## Calculated surface energy and band gap of films that contain magnesium

We calculated the surface energy and band gap of 13 films that contain magnesium with PBEsol, using GPAW 26.7.0, and list them in the following table.

```
crystal            crystal structure    film  surface energy (J/m²)  band gap (eV)
Mg3HgTe2S2(11-20)               P3m1   6.5 Å                  0.333            2.1
LiMg2(10-10)                   P-3m1   5.5 Å                  0.654            0.0
MgCuS2(100)                     C2/m  10.0 Å                  0.499            0.0
Mg3ZnCd2Te6(010)                  Cm   6.8 Å                  0.352            1.9
MgZnS2(11-20)                    R3m   5.8 Å                  0.590            2.8
MgGeO3(001)                     C2/c   5.1 Å                  1.164            2.8
Mg2Sn(110)              antifluorite  11.9 Å                  0.685            0.0
Mg3Sn(0001)                 P6_3/mmc   7.8 Å                  0.565            0.0
Li5Mg(10-10)                   P-62m  18.3 Å                  0.549            0.0
MgCu2O3(100)                    Pmmn   8.0 Å                  0.872            0.2
MgS(001)                   rock salt   7.8 Å                  0.509            2.8
Mg2Zn3Te5(100)                  Imm2   8.8 Å                  0.329            2.1
MgAs2O6(100)                P4_2/mnm   6.7 Å                  0.611            2.2
```

Compared across the table, band gap and surface energy follow no evident pattern. The surface energy is highest for MgGeO3(001), at 1.164 J/m², and lowest for Mg2Zn3Te5(100), at 0.329 J/m². A mean surface energy of 0.882 J/m² holds for the 3 crystals that contain oxygen, compared with 0.506 J/m² for the remaining ones.